Density of states near the Fermi level, surface energy and mean nearest-neighbour distance of films with (100) faces

For 12 films with (100) faces, the density of states near the Fermi level, surface energy and mean nearest-neighbour distance were calculated with PBE. The program used was Quantum ESPRESSO. The table below shows the results.

```
crystal         crystal structure    film  DOS within 0.2 eV of the Fermi level (states/eV per atom)  surface energy (J/m²)  mean nearest-neighbour distance (Å)
FeCoNi(100)                  I4mm   3.7 Å                                                      1.174                    2.3                               2.3522
CoMo2S4(100)                 C2/m  16.9 Å                                                      0.605                    2.3                               2.2991
TiSi2(100)                   Fddd   4.8 Å                                                      0.634                    1.9                               2.4607
Ta4WC5(100)                  I4/m  14.1 Å                                                      0.347                    1.9                               2.1296
TiTaSi3Ge(100)                 C2   6.4 Å                                                      0.544                    1.9                               2.5639
TiCu(100)                    Pnma   5.2 Å                                                      1.600                    1.8                               2.5728
Co2NiSi6(100)                Immm   7.6 Å                                                      0.550                    1.6                               2.3193
TiAl2Cu(100)                 Imm2   6.8 Å                                                      0.975                    1.5                               2.6200
Ti4O5(100)                   I4/m  13.3 Å                                                      0.452                    1.2                               2.0129
Sr2CuO3(100)                 Immm   7.1 Å                                                      0.254                    1.2                               2.0774
Sr2Pb3(100)                P4/mbm  12.6 Å                                                      0.587                    0.5                               3.2716
BaYAs(100)                 I4/mmm   4.5 Å                                                      1.832                    0.3                               3.0276
```

Among these crystals, the density of states near the Fermi level ranges from 0.254 states/eV per atom for Sr2CuO3(100) to 1.832 states/eV per atom for BaYAs(100). The mean nearest-neighbour distance and the density of states near the Fermi level tend to rise together: a larger mean nearest-neighbour distance usually goes with a higher density of states near the Fermi level. Compare Sr2Pb3(100) and FeCoNi(100). Sr2Pb3(100) has the larger mean nearest-neighbour distance, 3.2716 Å against 2.3522 Å. Its density of states near the Fermi level, however, is lower: 0.587 states/eV per atom against 1.174 states/eV per atom. A further exception is TiTaSi3Ge(100) compared with CoMo2S4(100). The mean nearest-neighbour distance of TiTaSi3Ge(100) is larger (2.5639 Å versus 2.2991 Å), while its density of states near the Fermi level is lower (0.544 states/eV per atom versus 0.605 states/eV per atom). Compare TiTaSi3Ge(100) and TiCu(100). Their mean nearest-neighbour distances are close, 2.5639 Å against 2.5728 Å. Their densities of states near the Fermi level are not: 0.544 states/eV per atom against 1.600 states/eV per atom.